The band gap, Fermi velocity, density of states near the Fermi level and volume per atom of 13 crystals with the rock-salt structure are given in the table. All of them were obtained from calculations with r2SCAN+D4 in VASP 6.6.1.

| crystal | band gap (eV) | mean Fermi velocity (×10⁵ m/s) | DOS within 0.2 eV of the Fermi level (states/eV per atom) | volume per atom (Å³) |
|---|---|---|---|---|
| CdTe | 0.0 | 5.178 | 0.34 | 27.81 |
| AlAs | 0.0 | 7.491 | 0.34 | 17.95 |
| GaTe | 0.0 | 11.929 | 0.38 | 24.73 |
| LuS | 0.0 | 9.780 | 0.39 | 18.99 |
| GaS | 0.0 | 8.909 | 0.40 | 17.48 |
| GaSe | 0.0 | 9.975 | 0.40 | 20.19 |
| LuSe | 0.0 | 9.154 | 0.45 | 21.69 |
| LuTe | 0.0 | 8.518 | 0.53 | 26.90 |
| LaS | 0.0 | 7.307 | 0.55 | 25.21 |
| TmN | 0.0 | 1.007 | 2.25 | 13.73 |
| TmP | 0.0 | 1.154 | 2.52 | 21.91 |
| TmAs | 0.0 | 1.209 | 2.52 | 23.96 |
| TmSb | 0.0 | 1.297 | 2.56 | 29.60 |

TmSb has the largest volume per atom in the table, at 29.60 Å³. The smallest volume per atom belongs to TmN, at 13.73 Å³. If you sort the crystals by density of states near the Fermi level, the volume per atom jumps around without any clear trend. Take TmN 13.73 Å³, TmP 21.91 Å³, TmAs 23.96 Å³, TmSb 29.60 Å³. Only one element is replaced each time, by the next one down the same group, and the volume per atom goes up at each step.